### Surface energy and work function of films with (110) faces

The table lists surface energy and work function for 11 films with (110) faces, calculated with PBE in VASP.

\begin{tabular}{lrrrr}
\hline
crystal & crystal structure & film & surface energy (J/m²) & work function (eV) \\
\hline
Ca(110) & fcc & 11.7 Å & 0.539 & 2.81 \\
ZrHfCN(110) & P4/mmm & 6.9 Å & 1.486 & 2.89 \\
ZrTiC2(110) & P4/mmm & 6.8 Å & 1.504 & 3.98 \\
TaC(110) & rock salt & 11.1 Å & 3.251 & 4.09 \\
TiAlCu2(110) & P4mm & 10.3 Å & 1.498 & 4.23 \\
Mo(110) & bcc & 15.6 Å & 2.859 & 4.53 \\
MnNi(110) & P4/mmm & 12.3 Å & 1.738 & 4.55 \\
VNiSi(110) & half-Heusler & 5.8 Å & 1.960 & 4.57 \\
Al2Au(110) & antifluorite & 10.7 Å & 1.126 & 4.61 \\
NiPdGe2(110) & Pmm2 & 4.8 Å & 0.627 & 4.64 \\
TiRe2Mo(110) & Heusler & 11.0 Å & 3.014 & 4.66 \\
\hline
\end{tabular}

TaC(110) has the highest surface energy at 3.251 J/m². Ca(110) has the lowest surface energy at 0.539 J/m². Here surface energy says little about work function. ZrHfCN(110) and ZrTiC2(110) have nearly equal surface energy (1.486 J/m², 1.504 J/m²) but clearly different work function (2.89 eV, 3.98 eV).